# Computed band gaps for a set of crystals of four elements

Here the calculated band gaps are shown for 12 crystals of four elements. The values come from revPBE+D3(BJ) calculations carried out in GPAW. Before these calculations, the structures had been relaxed with a different method, PBE. Unlike the other columns, the mean atomic mass needs no calculation, since it is fixed by the formula alone.

| crystal | band gap (eV) | mean atomic mass (u) |
|---|---|---|
| Al2Sb2AsP3 (Amm2) | 0.0 | 58 |
| LuAuPF (R3m) | 0.0 | 105 |
| LuAlGa2Se6 (R3) | 0.3 | 82 |
| LuAgPF (R3m) | 0.5 | 83 |
| AlInCu2Se4 (P-3m1) | 0.6 | 73 |
| AlAgTeSe (Cc) | 1.1 | 85 |
| Al2GaAs2P (P3m1) | 1.2 | 51 |
| AlInCu2S4 (P-3m1) | 1.3 | 50 |
| Al2GaInS6 (R3) | 1.4 | 43 |
| Sn2BiSbO7 (Imma) | 2.1 | 62 |
| MgZnGeO4 (I2_12_12_1) | 2.6 | 32 |
| Al4GaBN6 (Cm) | 3.5 | 23 |

The band gap mostly runs against the mean atomic mass, so that a higher mean atomic mass tends to come with a smaller band gap. One exception is AlAgTeSe compared with Al2Sb2AsP3: its mean atomic mass is higher, 85 u against 58 u, but its band gap of 1.1 eV is larger than the 0.0 eV of Al2Sb2AsP3. If only the 3 crystals that contain lutetium are considered, the mean band gap is 0.3 eV. The remaining crystals give a mean of 1.5 eV.

These results do not tell whether every crystal listed can actually be made. Some are known only from calculations.